Crystals of space group Pmm2: maximum atomic spin moment and formation energy

Using Quantum ESPRESSO with PBE, the maximum atomic spin moment and formation energy were calculated for 11 crystals of space group Pmm2, and the results are collected below. The mean atomic mass is not a calculated result but follows directly from the chemical formula.

```
crystal      max. spin moment of an atom (μB)  mean atomic mass (u)  formation energy (eV/atom)
ZrHf2CrN4                               2.450                  69.5                       -1.38
TiCo3Ni3W                               0.326                  73.1                       -0.20
TaNbCoRu5                               0.309                 104.8                       -0.16
MnFe2CoNi8                              3.276                  57.9                       -0.10
MnFe2Ni7Pd2                             3.420                  65.9                       -0.10
FeNi6Pt                                 2.966                  75.4                       -0.06
Fe2CoNi3Pd2                             3.084                  69.9                       -0.05
Ni2PdPt                                 0.869                 104.7                       -0.02
Co3Ir                                   1.893                  92.3                        0.02
CoNiPd2                                 2.020                  82.6                        0.04
ZnCdFeNi                                2.725                  73.1                        0.17
```

Crystals with a higher mean atomic mass tend to have a smaller maximum atomic spin moment. The tendency does not hold for CoNiPd2 compared with TiCo3Ni3W. Although the mean atomic mass of CoNiPd2 is higher, 82.6 u as opposed to 73.1 u, its maximum atomic spin moment of 2.020 μB is larger than the 0.326 μB of TiCo3Ni3W. The comparison of FeNi6Pt with ZrHf2CrN4 yields a further exception. Of the two, FeNi6Pt has the higher mean atomic mass, 75.4 u as opposed to 69.5 u. Its maximum atomic spin moment, however, is larger: 2.966 μB for FeNi6Pt against 2.450 μB for ZrHf2CrN4. In terms of maximum atomic spin moment, MnFe2Ni7Pd2 (3.420 μB) and TaNbCoRu5 (0.309 μB) mark the two ends of the range.

These results do not indicate whether each crystal can actually be prepared. Some of the crystals exist only in calculations.